We calculated the maximum zone-centre phonon frequency without LO shift and formation energy of 14 crystals that contain carbon with PBEsol, using VASP, and list them in the following table.

\begin{tabular}{lrrr}
\hline
crystal & structure & max. phonon at Γ, no LO shift (cm⁻¹) & formation energy (eV/atom) \\
\hline
La3YC & Pm-3m & 139 & 0.0929 \\
Zr2BC & P4/mmm & 559 & -0.6470 \\
ZrHf3CN & Amm2 & 629 & -1.0489 \\
TiMoC2 & P4/mmm & 635 & -0.5080 \\
ZrHf2C3 & Immm & 635 & -0.9973 \\
Nb6CN2 & P-31m & 663 & -0.9431 \\
Ti3GeC2 & P6\_3/mmc & 678 & -0.9408 \\
Hf2TiC3 & Immm & 684 & -0.9488 \\
TaC & P6\_3/mmc & 712 & -0.4424 \\
NbSi3C4 & R3m & 820 & -0.0445 \\
Li2As2C & I4/mmm & 1047 & 0.2659 \\
Rb2MgC2O6 & R-3m & 1418 & -1.9580 \\
CaC2 & P-1 & 1863 & 0.0661 \\
CaC2 & C2/c & 1878 & 0.0618 \\
\hline
\end{tabular}

Of all entries, Li2As2C has the highest formation energy, at 0.2659 eV/atom, and Rb2MgC2O6 the lowest formation energy, at −1.9580 eV/atom. Compared across the table, formation energy and maximum zone-centre phonon frequency without LO shift follow no evident pattern. The mean formation energy is −0.9983 eV/atom among the 3 crystals that contain hafnium and −0.4543 eV/atom among the rest.